The table lists the formation energy and effective hole mass of 8 crystals that contain hafnium. All values were calculated with PBE+D3(BJ) in VASP.

```
crystal	structure	formation energy (eV/atom)	hole mass (mₑ)
HfSeS	Cm	-1.514	0.36
ZrHfS4	C2/m	-1.678	0.64
ZrHf2SeS5	P3m1	-1.625	0.30
Hf3TeS5	R3	-1.535	0.40
Zr2Hf3S10	P-3m1	-1.682	0.64
Hf3SeS5	R3	-1.636	0.62
HfSn4S10	C2/m	-0.737	0.51
HfIN	R-3m	-1.646	0.54
```

- The formation energy was highest for HfSn4S10 and lowest for Zr2Hf3S10, with values of −0.737 eV/atom and −1.682 eV/atom.
- In most pairs of crystals, the one with the larger effective hole mass had the lower formation energy.
- Not every pair followed it. HfSn4S10 had a larger effective hole mass than ZrHf2SeS5 (0.51 mₑ against 0.30 mₑ), but a formation energy of −0.737 eV/atom, which was higher than the −1.625 eV/atom of ZrHf2SeS5.